For 10 crystals of space group Pmc2_1, the formation energies were calculated with r2SCAN using GPAW, and the results are collected in the following table. Unlike the other columns, the mean atomic mass does not come from the calculations. It is fixed by the formula of each crystal.

| crystal | mean atomic mass (u) | formation energy (eV/atom) |
|---|---|---|
| ZrHfMo2Si2 | 86.30 | -0.76 |
| HgGeH2O4 | 42.40 | -1.07 |
| HgSnH2O4 | 48.16 | -1.13 |
| HgSiH2O4 | 36.84 | -1.38 |
| LiHS | 13.34 | -0.88 |
| NiPdSi2 | 55.32 | -0.47 |
| TiTaSi2 | 71.25 | -0.64 |
| Pt4Si3Ge | 117.15 | -0.62 |
| NiPdGe2 | 77.59 | -0.34 |
| Ti2SiGe | 49.11 | -0.70 |

On the whole, the mean atomic mass follows the formation energy, with crystals of higher formation energy mostly showing a higher mean atomic mass. Comparing NiPdSi2 with ZrHfMo2Si2 shows a departure from the tendency: NiPdSi2 has the higher formation energy (-0.47 eV/atom versus -0.76 eV/atom) but the lower mean atomic mass (55.32 u versus 86.30 u). Separating the table into the 3 crystals that contain oxygen and the rest gives mean values of the formation energy of -1.19 eV/atom and -0.63 eV/atom respectively.